### Films that contain zinc: band gap and electron affinity

Below are band gap and electron affinity of 12 films that contain zinc. The values come from PBE calculations run in Quantum ESPRESSO 7.5.

| crystal | crystal structure | film | band gap (eV) | electron affinity (eV) |
|---|---|---|---|---|
| MgZn4S5(11-20) | R3m | 5.8 Å | 2.721 | 3.4 |
| Zn3Cd2TeS4(11-20) | R3m | 4.1 Å | 2.488 | 3.5 |
| MgZnO2(100) | Pmn2_1 | 8.3 Å | 2.149 | 3.6 |
| Zn4TeS3(10-10) | – | 13 Å, Te at the surface | 0.765 | 3.7 |
| Zn3TeSeS(11-20) | P3m1 | 8.2 Å | 1.774 | 3.8 |
| MgZn2O3(110) | – | 10 Å, Mg at the surface | 1.435 | 3.8 |
| MgZn3O4(10-10) | – | 11 Å, Mg at the surface | 1.257 | 3.9 |
| Zn3Cd2Te3Se2(11-20) | R3m | 6.6 Å | 1.562 | 3.9 |
| LiZnSb(10-10) | P6_3mc | 11.6 Å | 0.208 | 4.0 |
| Zn2CdHgS4(11-20) | P3m1 | 8.0 Å | 1.648 | 4.3 |
| ZnCd3O4(010) | C2/m | 4.9 Å | 0.000 | 4.9 |
| ZnCdO2(010) | Pmc2_1 | 12.1 Å | 0.484 | 5.0 |

Crystals with a larger electron affinity mostly have a smaller band gap. Zn2CdHgS4(11-20) and Zn4TeS3(10-10) break the pattern. Electron affinity: 4.3 eV for Zn2CdHgS4(11-20), 3.7 eV for Zn4TeS3(10-10). Band gap: 1.648 eV for Zn2CdHgS4(11-20), 0.765 eV for Zn4TeS3(10-10), so the band gap of Zn2CdHgS4(11-20) is larger. The 5 crystals that contain sulfur have a mean band gap of 1.879 eV. The others average 1.014 eV.